Calculated distance to the site's neighbours, density of states near the Fermi level, change in volume per atom and substitution energy of germanium-doped crystals

For this exercise we take 15 germanium-doped crystals and tabulate their distance to the site's neighbours, density of states near the Fermi level, change in volume per atom and substitution energy, values that were calculated with PBE using the unnamed code.

| crystal | crystal structure | defect | mean distance to neighbours (Å) | DOS within 0.4 eV of the Fermi level (states/eV per atom) | change in volume (%) | substitution energy (eV) |
|---|---|---|---|---|---|---|
| AlIn4Sb3N2 | R3m | Ge-doped, cell of 30 atoms | 2.6597 | 0.261 | −1.891 | 0.207 |
| Al2In6AsN7 | Cm | Ge-doped, cell of 32 atoms | 1.9443 | 0.109 | −1.882 | 0.441 |
| La3Sn4 | Cmcm | Ge-doped, cell of 28 atoms | 3.2635 | 0.521 | −1.202 | 0.021 |
| BaCaSb4 | Pm | Ge-doped, cell of 24 atoms | 2.8249 | 0.266 | −0.961 | 0.188 |
| InAg6Sn | Pmm2 | Ge-doped, cell of 32 atoms | 3.0390 | 0.308 | −0.898 | 0.186 |
| FeSb3 | Im-3 | Ge-doped, cell of 32 atoms | 2.3313 | 0.714 | −0.641 | 0.385 |
| La5Sb3 | P6_3/mcm | Ge-doped, cell of 32 atoms | 3.4719 | 1.051 | −0.610 | 0.915 |
| SrPtAs | P6_3/mmc | Ge-doped, cell of 24 atoms | 2.4309 | 0.527 | −0.071 | 0.504 |
| TiTaAl4 | Amm2 | Ge-doped, cell of 36 atoms | 2.8622 | 0.457 | −0.024 | 0.483 |
| Y2Ga8Cu | P4/mmm | Ge-doped, cell of 33 atoms | 3.0530 | 0.376 | 0.225 | 0.139 |
| AlGaW2B2 | Amm2 | Ge-doped, cell of 30 atoms | 2.3782 | 0.227 | 0.256 | 1.163 |
| La2FeCoSi2 | P-4m2 | Ge-doped, cell of 24 atoms | 2.4117 | 0.677 | 0.413 | 0.294 |
| Sr3LaSi8 | R32 | Ge-doped, cell of 24 atoms | 2.4810 | 0.354 | 0.747 | −0.055 |
| ZrPt3Si4 | Pm | Ge-doped, cell of 32 atoms | 2.7707 | 0.478 | 0.753 | 0.154 |
| Ni3Pd2Pt3Si4 | Pm | Ge-doped, cell of 24 atoms | 2.4964 | 0.222 | 1.120 | 0.770 |

The change in volume per atom ranges from −1.891 % for Ge-doped AlIn4Sb3N2 up to 1.120 % for Ge-doped Ni3Pd2Pt3Si4. The distance to the site's neighbours does not follow the change in volume per atom in any obvious way here. Compare Ge-doped AlIn4Sb3N2 and Ge-doped Al2In6AsN7. Their change in volume per atom is almost equal (−1.891 % and −1.882 %), while the distance to the site's neighbours is 2.6597 Å for the first and 1.9443 Å for the second. In what follows the defects are neutral, and the energies assume that atoms are exchanged with the pure elements.